### Densities of states near the Fermi level of crystals that contain rhenium

The table below lists the densities of states near the Fermi level of 6 crystals that contain rhenium, calculated with TPSS in VASP 6.6.1. Before these calculations, all structures had been relaxed with PBEsol. The mean atomic mass needs no calculation, since the formula alone fixes it.

```
crystal  structure  mean atomic mass (u)  DOS within 0.2 eV of the Fermi level (states/eV per atom)
CrReO6        P4mm                    42                                                      0.282
ReMoO6        P4mm                    47                                                      0.165
BeReN2    P6_3/mmc                    56                                                      0.511
CoReSi2       P2_1                    75                                                      0.407
AlRe3         R-3m                   146                                                      0.721
PtRe          Pmma                   191                                                      0.876
```

- A higher mean atomic mass tends to come with a higher density of states near the Fermi level in this table.
- ReMoO6 and CrReO6 go against this: ReMoO6 has a mean atomic mass of 47 u and CrReO6 one of 42 u, but the density of states near the Fermi level is 0.165 states/eV per atom for ReMoO6 and 0.282 states/eV per atom for CrReO6, so that of ReMoO6 is lower.
- PtRe has the highest density of states near the Fermi level in the table, at 0.876 states/eV per atom, and ReMoO6 the lowest, at 0.165 states/eV per atom.